# Density and mean nearest-neighbour distance for a set of crystals that contain phosphorus

The table below lists the density and mean nearest-neighbour distance of 10 crystals that contain phosphorus, calculated with PET-OMAD-S in UPET. The mean atomic mass is not a result of the calculations but follows directly from the formula.

```
crystal     structure  mean atomic mass (u)  density (g/cm³)  mean nearest-neighbour distance (Å)
Hg2PbP2          Cmcm                 134.1              9.6                                 2.61
LiYAuP2          Pmmm                  71.0              7.1                                 2.54
SrRh2P2        I4/mmm                  71.1              6.6                                 2.51
Cd3Cu3P4        P-42m                  65.2              5.8                                 2.43
In2AsP          P2_13                  83.9              5.7                                 2.57
GaIn2P3         P-3m1                  65.4              5.7                                 2.63
Ga3Sb2P          Imm2                  80.6              5.3                                 2.46
GaSbP6            R3m                  47.2              4.2                                 2.31
Al6Sb2AsP3         C2                  47.8              3.4                                 2.44
AlB2P3           Imm2                  23.6              2.8                                 2.03
```

Taken as a whole, the table shows a tendency for the mean atomic mass to be higher in crystals whose mean nearest-neighbour distance is larger. GaIn2P3 goes against this trend. Its mean nearest-neighbour distance is larger than that of Ga3Sb2P, 2.63 Å against 2.46 Å. Yet its mean atomic mass is lower, 65.4 u against 80.6 u. Of all entries, AlB2P3 has the smallest mean nearest-neighbour distance at 2.03 Å, and GaIn2P3 the largest at 2.63 Å. Hg2PbP2 and GaIn2P3 differ little in mean nearest-neighbour distance (2.61 Å and 2.63 Å) but clearly in mean atomic mass (134.1 u and 65.4 u).